# Computed lattice thermal conductivity at 300 K, minimum optical phonon frequency and density of selected crystals of three elements

Listed are 6 crystals of three elements together with their lattice thermal conductivity at 300 K, minimum optical phonon frequency and density. The values were calculated in the unnamed plane-wave code with PBEsol.

```
crystal,structure,lattice thermal conductivity at 300 K (W/(m K)),min. optical phonon at Γ (cm⁻¹),density (g/cm³)
AlInP2,Pmn2_1,27,53,3.721
GaAl3N4,R3m,124,125,4.007
Ga3In2As5,I-4m2,15,45,5.447
Zn2CdTe3,P3m1,5,22,5.790
Al2In3N5,I-4m2,54,86,5.857
Hg3Te2Se,Imm2,1,21,7.965
```

Among the crystals listed, GaAl3N4 has the highest minimum optical phonon frequency, at 125 cm⁻¹, and Hg3Te2Se the lowest, at 21 cm⁻¹. There is no exception to the rule that the ordering by lattice thermal conductivity at 300 K matches the ordering by minimum optical phonon frequency here. Of the crystals listed, 3 contain aluminium. Their minimum optical phonon frequency averages 88 cm⁻¹, while the remaining crystals average 29 cm⁻¹.